Here are 7 films with (110) faces, each with its surface energy, mean nearest-neighbour distance and work function as calculated with PBEsol in VASP 6.6.1.

| crystal | crystal structure | film | surface energy (J/m²) | mean nearest-neighbour distance (Å) | work function (eV) |
|---|---|---|---|---|---|
| HfOs(110) | CsCl type | 9.1 Å | 2.8 | 2.73 | 4.6 |
| Ni2Mo(110) | Immm | 6.3 Å | 2.6 | 2.50 | 5.0 |
| TiMo(110) | CsCl type | 11.1 Å | 2.3 | 2.65 | 4.7 |
| ZrNiSn(110) | half-Heusler | 10.7 Å | 2.1 | 2.56 | 4.1 |
| TiNbGe4(110) | F222 | 8.6 Å | 2.0 | 2.58 | 4.1 |
| Al2CuAg(110) | P4mm | 4.0 Å | 1.2 | 2.60 | 4.4 |
| YAg(110) | CsCl type | 7.6 Å | 1.1 | 3.03 | 3.3 |

The surface energy mostly goes up with the work function. Al2CuAg(110) and ZrNiSn(110) go against this. Al2CuAg(110) has the larger work function (4.4 eV against 4.1 eV), yet its surface energy is lower (1.2 J/m² against 2.1 J/m²). The highest surface energy belongs to HfOs(110) (2.8 J/m²), the lowest surface energy to YAg(110) (1.1 J/m²).